Listed below are 8 crystals of three elements with their band gap on the k-point mesh and maximum atomic spin moment, as obtained from r2SCAN calculations in VASP 6.6.1. The crystal structures were relaxed beforehand with PBE+U. Zero stands for any gap under 0.1 eV.

```
crystal	gap on the k-point mesh (eV)	max. spin moment of an atom (μB)
Li2MnO3 (C2/m)	2.30	2.88
Sr4Fe3F14 (P-62m)	1.20	3.68
Y2FeO4 (Pbca)	1.19	3.57
V2MnO6 (C2/c)	1.44	4.44
Cr2Ge2O7 (C2/m)	2.32	2.87
Co3P2O8 (P2_1/c)	1.70	2.75
Sr3Fe2O5 (Immm)	1.18	3.55
LiMn5F12 (Cmmm)	0.00	4.59
```

Crystals with a larger band gap on the k-point mesh tend to have a smaller maximum atomic spin moment. Against the trend, V2MnO6, although its band gap on the k-point mesh (1.44 eV) is larger than that of Sr3Fe2O5 (1.18 eV), has a maximum atomic spin moment of 4.44 μB, which is larger than the 3.55 μB of Sr3Fe2O5. Across the table, the band gap on the k-point mesh ranges from 0.00 eV for LiMn5F12 to 2.32 eV for Cr2Ge2O7.